Ionisation energy, surface energy and minimum direct gap of films with (100) faces

Using Quantum ESPRESSO with PBEsol, we obtained the ionisation energy, surface energy and minimum direct gap of 9 films with (100) faces, listed in the table below.

```
crystal         crystal structure    film  ionisation energy (eV)  surface energy (J/m²)  minimum direct gap (eV)
SrBrF(100)                 P4/nmm   8.4 Å                   5.994                    0.5                      4.4
ScGaO3(100)                  C2/m   6.3 Å                   6.670                    0.6                      3.7
BaIF(100)                  P4/nmm  11.5 Å                   5.153                    0.4                      3.7
HfTiO4(100)                  P2_1   4.9 Å                   7.383                    1.3                      2.8
Bi2SO2(100)                I4/mmm   3.8 Å                   5.014                    0.4                      1.7
MgZn4O5(100)                  I-4   3.6 Å                   6.383                    1.8                      1.6
AlGa2As2P(100)              I-4m2   7.9 Å                   5.201                    0.8                      1.5
Ga2InN3(100)               Cmc2_1   5.0 Å                   5.985                    1.8                      1.2
TiSiO4(100)                Pmn2_1   4.2 Å                   6.605                    2.1                      0.6
```

The surface energy and the minimum direct gap tend to move in opposite directions. Where the surface energy is higher, the minimum direct gap is mostly smaller. Compare ScGaO3(100) and Bi2SO2(100): the surface energy is 0.6 J/m² for ScGaO3(100) and 0.4 J/m² for Bi2SO2(100), while the minimum direct gap is 3.7 eV and 1.7 eV. Against the tendency, the minimum direct gap of ScGaO3(100) is larger. SrBrF(100) reaches the largest minimum direct gap in the table (4.4 eV), while TiSiO4(100) has the smallest (0.6 eV).